The following 11 point defects in crystals that contain zinc were calculated with PBE in GPAW, and the table gives their defect formation energy and maximum gap near the Fermi level.

```
crystal      crystal structure                                                      defect  defect formation energy (eV)  max. gap near the Fermi level (eV)
ZnCdSeS                   P3m1        Se vacancy (next to 3 Cd and 1 Zn), cell of 31 atoms                          2.13                                 1.1
ZnSe               zinc blende                           Se interstitial, cell of 33 atoms                          2.30                                 0.9
ZnIn2GeO6                  R-3                         In-on-Zn antisite, cell of 40 atoms                          0.48                                 1.1
Zn3Cd3Se2S4               P3m1  S-on-Se antisite (next to 1 Cd and 3 Zn), cell of 36 atoms                         -0.10                                 0.6
Zn4CdO5                    R3m                   O vacancy (site 2 of 5), cell of 29 atoms                          3.30                                 0.8
MnZn4Te5                    Cm                            O interstitial, cell of 31 atoms                         -0.36                                 0.3
Zn2SeS                   P-4m2                          Zn-on-S antisite, cell of 32 atoms                          4.44                                 1.2
Mg3ZnF8                   Pmmm           Zn-on-Mg antisite (site 2 of 3), cell of 36 atoms                          3.68                                 5.2
Zn4CdSeS4                  R3m                  Zn vacancy (site 1 of 4), cell of 29 atoms                          3.38                                 1.2
Mg2ZnS3                   Immm                                Mg vacancy, cell of 29 atoms                          4.76                                 1.7
HfZn2O4                 spinel                                 O vacancy, cell of 27 atoms                          5.06                                 2.0
```

The maximum gap near the Fermi level and the defect formation energy broadly rise together: a larger maximum gap near the Fermi level usually comes with a higher defect formation energy. The In-on-Zn antisite in ZnIn2GeO6 and the O vacancy in Zn4CdO5 do not follow this tendency. The In-on-Zn antisite in ZnIn2GeO6 has the larger maximum gap near the Fermi level (1.1 eV against 0.8 eV), but its defect formation energy (0.48 eV) is lower than that of the O vacancy in Zn4CdO5 (3.30 eV). The maximum gap near the Fermi level ranges from 0.3 eV for the O interstitial in MnZn4Te5 to 5.2 eV for the Zn-on-Mg antisite in Mg3ZnF8.

Only neutral defects are considered. Atoms are exchanged with the pure elements.